**Computed maximum gap near the Fermi level and distance to the site's neighbours of point defects in crystals that contain tin**

15 point defects in crystals that contain tin, each with its maximum gap near the Fermi level and distance to the site's neighbours. The numbers come from my r2SCAN+D3(BJ)-ATM calculations in the unnamed code.

| crystal | crystal structure | defect | max. gap near the Fermi level (eV) | mean distance to neighbours (Å) |
|---|---|---|---|---|
| Ge2SnO6 | C2 | Ta-doped, cell of 36 atoms | 3.37 | 1.848 |
| TiSn3O8 | C222 | 16.7% Sb | 2.79 | 2.048 |
| Ba2ZrSnO6 | Fm-3m | Sb-doped, cell of 40 atoms | 2.59 | 2.108 |
| Ca2SnO4 | Pbam | Au-doped, cell of 28 atoms | 0.66 | 2.150 |
| GeSnO4 | Cmmm | Bi-doped, cell of 24 atoms | 0.82 | 2.165 |
| Si7SnC8 | F-43m | 3.12% As | 1.44 | 2.246 |
| Sn2O3 | – | Bi-doped, sheet, cell of 30 atoms | 2.41 | 2.350 |
| CdCu2SnSe4 | I-42m | Al-doped, cell of 32 atoms | 0.39 | 2.403 |
| CdAg2SnSe2S2 | Fmm2 | 12.5% Zn | 0.45 | 2.415 |
| HfSnS4 | P-3m1 | 25% Al | 1.17 | 2.453 |
| Cu2ZnSnSe4 | I-4 | Li-doped, cell of 40 atoms | 0.26 | 2.483 |
| CdAg2SnSeS3 | Cm | Hg-doped, cell of 32 atoms | 0.30 | 2.603 |
| SnSe2 | CdI2 type | Zr-doped, cell of 27 atoms | 0.77 | 2.718 |
| Ga4SnSb2Te | I-42m | Cl-doped, cell of 32 atoms | 0.35 | 2.776 |
| ZnSnP2 | I-42d | 10% Te | 0.76 | 2.803 |

Crystals with a larger distance to the site's neighbours mostly have a smaller maximum gap near the Fermi level. Compare HfSnS4 with 25% Al and Au-doped Ca2SnO4. The distance to the site's neighbours of HfSnS4 with 25% Al is larger (2.453 Å against 2.150 Å), but its maximum gap near the Fermi level, 1.17 eV, is larger than that of Au-doped Ca2SnO4, 0.66 eV. Averaged over the 6 crystals that contain oxygen, the distance to the site's neighbours is 2.111 Å. For the others it is 2.544 Å.